Band gaps of crystals of space group R3m that contain tellurium

The band gaps given here for 9 crystals of space group R3m that contain tellurium are results of HSE06 calculations carried out with VASP 6.6.1. All structures had been relaxed with PBE before the values were calculated. Unlike the other values, the mean atomic mass is obtained from the formula alone.

\begin{tabular}{lrr}
\hline
crystal & mean atomic mass (u) & band gap (eV) \\
\hline
KScTeS & 60.9 & 1.561 \\
KYTeS & 71.9 & 2.065 \\
KLaTeS & 84.4 & 2.422 \\
Mg4CdTe5 & 84.8 & 2.383 \\
Zn5Te3Se2 & 86.8 & 1.431 \\
LiYTe2 & 87.8 & 2.252 \\
ZnCd3TeSe3 & 95.9 & 1.406 \\
ZnHgTeS & 106.4 & 0.524 \\
Hg4Te3Se & 158.0 & 0.000 \\
\hline
\end{tabular}

Crystals with a larger band gap tend to have a lower mean atomic mass. This does not hold for Mg4CdTe5 and KScTeS. The band gap of Mg4CdTe5 is larger, 2.383 eV against 1.561 eV, while its mean atomic mass is higher, 84.8 u against 60.9 u. The band gap ranges from 0.000 eV for Hg4Te3Se to 2.422 eV for KLaTeS.